Table of maximum zone-centre phonon frequency without LO shift, band gap and volume per atom for crystals that contain tin

Recorded below are the maximum zone-centre phonon frequency without LO shift, band gap and volume per atom of 11 crystals that contain tin. Every value was calculated with PBEsol+D3 using SIESTA.

| crystal | structure | max. phonon at Γ, no LO shift (cm⁻¹) | band gap (eV) | volume per atom (Å³) |
|---|---|---|---|---|
| Sn3N4 | P6_3/m | 768.68 | 0.00 | 16.859 |
| ZnSnSe2 | R3m | 252.31 | 0.24 | 25.885 |
| SiSnC2 | R3m | 821.69 | 0.82 | 13.143 |
| Cd2SnO4 | Pbam | 587.07 | 0.35 | 12.706 |
| Li2CdSnS4 | I-42m | 441.19 | 1.89 | 21.676 |
| MgSn3O4 | Amm2 | 560.53 | 0.71 | 16.885 |
| SnO2 | rutile | 732.50 | 0.40 | 12.448 |
| CdAu2SnS4 | I-42m | 330.74 | 0.00 | 23.169 |
| ZnIn2SnO6 | R3 | 608.01 | 1.02 | 12.107 |
| MgSn3O4 | I4mm | 557.63 | 1.21 | 16.651 |
| Cs2SnI6 | Fm-3m | 164.14 | 0.00 | 40.850 |

SiSnC2 shows the highest maximum zone-centre phonon frequency without LO shift in the table (821.69 cm⁻¹), Cs2SnI6 the lowest (164.14 cm⁻¹). The volume per atom and the maximum zone-centre phonon frequency without LO shift broadly run against each other: crystals whose volume per atom is larger mostly have a lower maximum zone-centre phonon frequency without LO shift. An exception is Sn3N4: its volume per atom is larger than that of Cd2SnO4 (16.859 Å³ against 12.706 Å³), yet its maximum zone-centre phonon frequency without LO shift is higher (768.68 cm⁻¹ against 587.07 cm⁻¹).

With PBEsol+D3, calculated band gaps generally fall short of those found by measurement.